Calculated transverse speed of sound, bulk modulus and elastic constant C44 of crystals that contain silver

This table gives transverse speed of sound, bulk modulus and elastic constant C44 for 15 crystals that contain silver. They were computed in the unnamed plane-wave code at the PBEsol level.

| crystal | transverse speed of sound (km/s) | bulk modulus (GPa) | C44 (GPa) |
|---|---|---|---|
| CuAgRu (P3m1) | 2.39 | 192.6 | 57.44 |
| LiAgB2O4 (I-4) | 3.92 | 183.2 | 71.19 |
| Cu2AgAu (I4/mmm) | 1.73 | 155.1 | 79.05 |
| Ag3Au (Cu3Au type) | 1.66 | 133.2 | 53.19 |
| Zr3Al3Ag2Pd (P-62m) | 2.98 | 131.9 | 88.23 |
| TiCuAg2 (P3m1) | 1.88 | 124.6 | 31.59 |
| Zr4AgAu (P4/mmm) | 2.19 | 122.1 | 70.98 |
| InAg5 (R32) | 1.67 | 110.2 | 24.15 |
| YAgSn (P-62m) | 2.43 | 84.0 | 59.47 |
| Ca3Ag3AsP2 (P-62m) | 2.90 | 75.6 | 50.16 |
| Al3AgAs2Se2 (P-4m2) | 2.42 | 66.5 | 29.07 |
| ZnAg2SiSe4 (I-4) | 1.78 | 61.7 | 20.56 |
| Mg3ZnAg2 (P6_3/mmc) | 2.15 | 53.0 | 27.52 |
| GaInAg2Te4 (I-4) | 1.64 | 46.7 | 22.21 |
| AgSnBi (R-3m) | 1.31 | 43.8 | 20.60 |

A higher elastic constant C44 is, as a rule, accompanied by a higher bulk modulus. Zr3Al3Ag2Pd and CuAgRu go against this tendency. The elastic constant C44 of Zr3Al3Ag2Pd is higher (88.23 GPa against 57.44 GPa), yet its bulk modulus is lower: 131.9 GPa against 192.6 GPa. Splitting the table gives a mean bulk modulus of 157.4 GPa for the 3 crystals that contain copper and 92.7 GPa for all others.